Results for crystals of space group P4/mmm that contain palladium: net spin moment per atom and volume per atom

Here are 10 crystals of space group P4/mmm that contain palladium with their net spin moment per atom and volume per atom, calculated with PBEsol using Quantum ESPRESSO. Unlike the other columns, the mean atomic mass is simply worked out from the formula.

| crystal | mean atomic mass (u) | net moment per atom (μB) | volume per atom (Å³) |
|---|---|---|---|
| Fe2NiPd | 69 | 1.6 | 12.04 |
| Fe6CoPd5 | 77 | 1.7 | 12.83 |
| Fe6NiPd | 63 | 2.1 | 11.74 |
| Mn2Pd5Pt | 105 | 1.1 | 14.32 |
| Fe4Ni2PdPt | 80 | 1.6 | 12.10 |
| MnFePd6 | 94 | 1.1 | 14.17 |
| Fe7Pd6Pt | 87 | 1.6 | 13.27 |
| Co7Pd6Pt | 89 | 1.1 | 12.76 |
| FePd6Sb | 102 | 0.6 | 15.01 |
| FePd3 | 94 | 1.0 | 13.95 |

There is a tendency for a higher mean atomic mass to come with a larger volume per atom. Compare Mn2Pd5Pt with FePd6Sb. The mean atomic mass of Mn2Pd5Pt is higher (105 u against 102 u), and still its volume per atom of 14.32 Å³ is smaller than that of FePd6Sb, which is 15.01 Å³. FePd6Sb has the largest volume per atom in the table, at 15.01 Å³, and Fe6NiPd the smallest, at 11.74 Å³.